**Minimum direct gap and effective hole mass in a set of crystals that contain arsenic**

This table covers 13 crystals that contain arsenic. For each crystal it gives the minimum direct gap and effective hole mass. The values come from calculations with PBEsol, run in GPAW 26.7.0 with local orbitals.

| crystal | minimum direct gap (eV) | hole mass (mₑ) |
|---|---|---|
| AuAsP2O7 (C2) | 2.416 | 1.911 |
| Al2AsP (R3m) | 2.164 | 0.277 |
| B6Sb5As (Cm) | 1.130 | 0.216 |
| Al2InAs3 (Imm2) | 1.046 | 0.174 |
| AlIn2AsP2 (I-4m2) | 0.886 | 0.161 |
| Al3GaSbAs3 (Pmm2) | 0.823 | 0.172 |
| Al2InSb2As (Imm2) | 0.536 | 0.117 |
| AlIn2As2P (P3m1) | 0.497 | 0.107 |
| AlGa2SbAs2 (Imm2) | 0.435 | 0.093 |
| AlGaSbAs (R3m) | 0.405 | 0.114 |
| Al2Ga5InAs8 (Cm) | 0.379 | 0.106 |
| In4AsP3 (I-42m) | 0.353 | 0.074 |
| GaB3SbAs3 (Pmm2) | 0.346 | 0.203 |

As a rule, a larger effective hole mass goes with a larger minimum direct gap in this table. Compare GaB3SbAs3 with AlIn2As2P. The effective hole mass is larger for GaB3SbAs3 (0.203 mₑ against 0.107 mₑ). The minimum direct gap is smaller for GaB3SbAs3 (0.346 eV against 0.497 eV). This runs against the tendency.

The 5 crystals that contain gallium have a mean minimum direct gap of 0.478 eV. The remaining crystals have a mean of 1.129 eV. No crystal in the table has a minimum direct gap above that of AuAsP2O7, which is 2.416 eV. None has a minimum direct gap below that of GaB3SbAs3, which is 0.346 eV.

Not every crystal here has necessarily been made. The calculations cannot tell us which ones can be. Some exist only on paper.